### Crystals that contain antimony: formation energies

What follows is a table of formation energies for 9 crystals that contain antimony, computed with rev-vdW-DF2 in Quantum ESPRESSO 7.5. Keep in mind that the mean atomic mass is simply worked out from the formula.

```
crystal      structure  mean atomic mass (u)  formation energy (eV/atom)
Sb4IN             P3m1                104.66                      0.2522
SiGeSb2            R3m                 86.06                      0.2582
Ga2SbI           P-6m2                 97.03                     -0.1275
Ge2Bi3SbTe8         Cm                136.77                     -0.1490
BSbN2             Pmma                 40.15                      0.2512
Ga2B3SbAs6        P3m1                 61.93                      0.2466
Sb2TeSe4          C2/m                 98.14                     -0.1123
GeBi3SbTe7        P3m1                142.88                     -0.1831
Sb2Te2Se            Cm                115.54                     -0.1663
```

The highest formation energy in the table belongs to SiGeSb2 at 0.2582 eV/atom, and the lowest to GeBi3SbTe7 at -0.1831 eV/atom. In general, a higher mean atomic mass goes with a lower formation energy in this table. Compare Sb4IN with Ga2SbI: Sb4IN has the higher mean atomic mass, 104.66 u against 97.03 u, while its formation energy of 0.2522 eV/atom is higher than the -0.1275 eV/atom of Ga2SbI. The 4 crystals that contain tellurium have a mean formation energy of -0.1527 eV/atom, the others one of 0.1761 eV/atom.